### Calculated minimum direct gaps, crystals that contain niobium

The following table holds minimum direct gaps of 7 crystals that contain niobium, as computed with LDA in VASP 6.6.1. We take structures that were relaxed beforehand with PBEsol, not with the method of these calculations. The column of mean atomic mass comes from the chemical formula alone.

```
crystal	structure	minimum direct gap (eV)	mean atomic mass (u)
Ba4Nb2O9	P6_3/m	3.6	58.61
LuNbO4	P-4m2	2.1	55.31
TaNbO5	I4mm	1.2	50.55
TaNbO5	P2/m	2.7	50.55
K2TaNbO6	Fm-3m	1.7	44.80
LiNbCl6	R-3	2.1	39.07
Li2TaNbO6	R-3	2.9	38.37
```

The minimum direct gap is largest for Ba4Nb2O9 (3.6 eV) and smallest for TaNbO5 (I4mm) (1.2 eV). The minimum direct gap and the mean atomic mass vary here without any clear connection.